Films with (110) faces that contain titanium: surface energy, mean nearest-neighbour distance, density of states near the Fermi level and work function

This file holds surface energy, mean nearest-neighbour distance, density of states near the Fermi level and work function for 14 films with (110) faces that contain titanium. The values come from r2SCAN calculations run in the unnamed code.

| crystal | crystal structure | film | surface energy (J/m²) | mean nearest-neighbour distance (Å) | DOS within 0.2 eV of the Fermi level (states/eV per atom) | work function (eV) |
|---|---|---|---|---|---|---|
| TiVSi2Ge2(110) | F222 | 6.2 Å | 1.616 | 2.43 | 0.54 | 4.7 |
| TiTa4Mo5(110) | P4/mmm | 9.0 Å | 2.719 | 2.71 | 0.89 | 4.7 |
| TiAlAg2(110) | P4/mmm | 4.2 Å | 1.286 | 2.67 | 0.71 | 4.3 |
| TiMo6(110) | C2/m | 8.6 Å | 3.212 | 2.58 | 0.86 | 4.3 |
| Ti4Al5Ag(110) | P4/mmm | 6.0 Å | 1.723 | 2.77 | 1.01 | 4.2 |
| TiSi2(110) | Fddd | 8.2 Å | 2.304 | 2.50 | 0.54 | 4.0 |
| ZrTiSi4(110) | F222 | 8.6 Å | 2.045 | 2.52 | 0.57 | 4.0 |
| TiSiGe(110) | F222 | 4.2 Å | 1.703 | 2.49 | 0.42 | 3.9 |
| TiTaC2(110) | P4/mmm | 13.3 Å | 1.679 | 2.15 | 0.29 | 3.8 |
| Ti2CN(110) | P4/mmm | 6.4 Å | 1.591 | 2.09 | 0.29 | 3.4 |
| Ti4CO(110) | I4_1md | 9.9 Å | 2.854 | 2.07 | 0.95 | 3.4 |
| Ti(110) | fcc | 11.5 Å | 2.018 | 2.82 | 1.35 | 3.3 |
| TiN(110) | rock salt | 13.4 Å | 2.946 | 2.06 | 0.41 | 3.0 |
| ZrTi2N2O(110) | I4mm | 4.4 Å | 1.269 | 2.10 | 0.53 | 2.4 |

As a rule of thumb, a larger mean nearest-neighbour distance comes with a higher density of states near the Fermi level in this table. Some crystals do not follow it. TiSi2(110) is an exception. Its mean nearest-neighbour distance is larger than that of Ti4CO(110) (2.50 Å against 2.07 Å). Yet its density of states near the Fermi level is lower: 0.54 states/eV per atom against 0.95 states/eV per atom.